Computed ionisation energy and band gap for films with (100) faces

The table below lists the ionisation energy and band gap of 14 films with (100) faces. All values were calculated with PBE0@PBE in GPAW 26.7.0. The atomic positions and cell shapes were taken from an earlier relaxation with PBE.

| crystal | crystal structure | film | ionisation energy (eV) | band gap (eV) |
|---|---|---|---|---|
| ZrO2(100) | P4_2/nmc | 9.1 Å | 6.6 | 5.473 |
| BeO(100) | P4_2/mnm | 11.6 Å | 8.6 | 8.013 |
| SnPbSe2(100) | P4/nmm | 8.7 Å | 5.1 | 1.907 |
| AlGaWO6(100) | P-42_1m | 4.6 Å | 9.4 | 5.105 |
| In2SeS(100) | Pmn2_1 | 4.1 Å | 6.4 | 2.478 |
| Cd3TeSeS(100) | Imm2 | 6.6 Å | 6.3 | 2.644 |
| BaBrCl(100) | P4/nmm | 12.3 Å | 8.6 | 6.720 |
| Al2BN3(100) | Cmc2_1 | 8.9 Å | 6.1 | 4.601 |
| SiO2(100) | rutile | 4.2 Å | 10.7 | 7.269 |
| AlPO4(100) | I-4 | 5.1 Å | 10.2 | 8.255 |
| NbSi2BiO8(100) | I-4m2 | 6.9 Å | 7.9 | 4.461 |
| ZrHfO4(100) | P2_1 | 15.3 Å | 8.8 | 6.094 |
| Al6Ga4Sb5As5(100) | – | 8 Å, Sb at the surface | 5.3 | 1.794 |
| MgZnO2(100) | Pmn2_1 | 5.0 Å | 7.5 | 4.667 |

On the whole, the band gap increased with the ionisation energy, so that crystals with a higher ionisation energy mostly had a larger band gap. A comparison of AlGaWO6(100) and BeO(100) gave a contrary result: AlGaWO6(100) had a higher ionisation energy (9.4 eV, against 8.6 eV for BeO(100)), but its band gap was smaller (5.105 eV, against 8.013 eV).

The tendency was also broken by In2SeS(100), whose ionisation energy of 6.4 eV was higher than the 6.1 eV of Al2BN3(100), even though its band gap was smaller, at 2.478 eV compared with 4.601 eV for Al2BN3(100). The band gap was largest for AlPO4(100), at 8.255 eV, and smallest for Al6Ga4Sb5As5(100), at 1.794 eV.